## Table of crystals that contain yttrium with their band gaps

The table lists the band gaps of 8 crystals that contain yttrium, calculated with LDA in Quantum ESPRESSO. PBEsol provides the relaxed crystal structures that these calculations start from. The calculations do not produce the mean atomic mass. It follows from the formula.

\begin{tabular}{lrrr}
\hline
crystal & structure & band gap (eV) & mean atomic mass (u) \\
\hline
Li4YTaO6 & C2 & 3.939 & 33 \\
Y2GaInS6 & P-6m2 & 0.173 & 55 \\
YAuO2 & P6\_3/mmc & 2.584 & 79 \\
Y2GaInSe6 & P-6m2 & 0.000 & 84 \\
YAl5N6 & P2/m & 1.844 & 26 \\
Y2GaInO6 & P-6m2 & 2.262 & 46 \\
Y2Pt2SiTe & R3m & 0.000 & 121 \\
YTaGe2O8 & I-4m2 & 3.523 & 45 \\
\hline
\end{tabular}

Crystals with a larger band gap mostly have a lower mean atomic mass. Compare YAuO2 with YAl5N6: the band gap is 2.584 eV for YAuO2 and 1.844 eV for YAl5N6, while the mean atomic mass is 79 u and 26 u. So the crystal with the larger band gap here has the higher mean atomic mass. The mean band gap is 3.077 eV among the 4 crystals that contain oxygen, compared with 0.504 eV among the others. Each step down the group lowers the band gap, as the series Y2GaInO6 2.262 eV, Y2GaInS6 0.173 eV, Y2GaInSe6 0.000 eV shows. The band gaps here come from LDA, which usually gives smaller values than measurements do.